# Lattice parameter c, lattice parameter b and band gap for crystals of space group P2

The calculations covered 9 crystals of space group P2. They were done in SIESTA with PBE+U. The table records the lattice parameter c, lattice parameter b and band gap for each.

| crystal | c (Å) | b (Å) | band gap (eV) |
|---|---|---|---|
| InAgW2O8 | 5.141 | 5.98 | 1.3 |
| NaInW2O8 | 5.113 | 5.94 | 2.7 |
| InCuW2O8 | 5.058 | 5.91 | 0.9 |
| LiInW2O8 | 5.030 | 5.90 | 2.8 |
| ScCuW2O8 | 5.029 | 5.84 | 1.3 |
| GaCuW2O8 | 4.997 | 5.76 | 0.9 |
| AlCuW2O8 | 4.958 | 5.68 | 1.1 |
| Hf2TiSnO8 | 5.969 | 5.63 | 3.2 |
| ZrHfTi2O8 | 5.822 | 5.58 | 3.0 |

LiInW2O8 and GaCuW2O8 had nearly the same lattice parameter c, 5.030 Å and 4.997 Å. Their band gap differed clearly: 2.8 eV against 0.9 eV. Lattice parameter c and band gap tended to rise together. A larger lattice parameter c usually came with a larger band gap. Compare InAgW2O8 with LiInW2O8. The lattice parameter c of InAgW2O8 was 5.141 Å, that of LiInW2O8 was 5.030 Å. The band gap came to 1.3 eV and 2.8 eV. So the band gap of InAgW2O8 was smaller, against the tendency. The 4 crystals that contain copper had a mean band gap of 1.1 eV. The others averaged 2.6 eV.

The results did not tell us which crystals can be made. Some of them exist only on paper.